The 8 crystals that contain nickel in the table below are compared by their degree of spin polarisation near the Fermi level, formation energy and maximum atomic spin moment, which were computed with Quantum ESPRESSO at the PBE level.

\begin{tabular}{lrrrr}
\hline
crystal & structure & degree of spin polarisation (\%) & formation energy (eV/atom) & max. spin moment of an atom (μB) \\
\hline
Fe2CoNi3Pd2 & Pmm2 & 58.3 & -0.05 & 3.1 \\
Co2NiRu & R3m & 34.3 & 0.14 & 1.8 \\
CoNi2Cu2 & I4/mmm & 73.5 & 0.10 & 1.8 \\
Ni2Au & C2/m & 75.1 & 0.15 & 0.7 \\
MnCoNi6 & Pmm2 & 64.5 & -0.04 & 3.1 \\
MnNi2Ge2 & Cmcm & 7.0 & -0.15 & 3.5 \\
Mn2ZnAl4Ni & Pmmm & 1.0 & -0.27 & 2.5 \\
Ni2Cu5 & R-3m & 21.0 & 0.01 & 0.3 \\
\hline
\end{tabular}

Crystals with a higher degree of spin polarisation near the Fermi level tend to have a higher formation energy as well, although this is a general tendency and not a strict rule. One exception can be seen when comparing Fe2CoNi3Pd2 with Ni2Cu5. Although Fe2CoNi3Pd2 has the higher degree of spin polarisation near the Fermi level (58.3 % against 21.0 %), its formation energy of −0.05 eV/atom is lower than that of Ni2Cu5, which is 0.01 eV/atom. The two ends of the range of formation energy are Ni2Au, with the highest formation energy of 0.15 eV/atom, and Mn2ZnAl4Ni, with the lowest formation energy of −0.27 eV/atom. A mean formation energy of −0.15 eV/atom is found for the 3 crystals that contain manganese, against 0.07 eV/atom for all the others.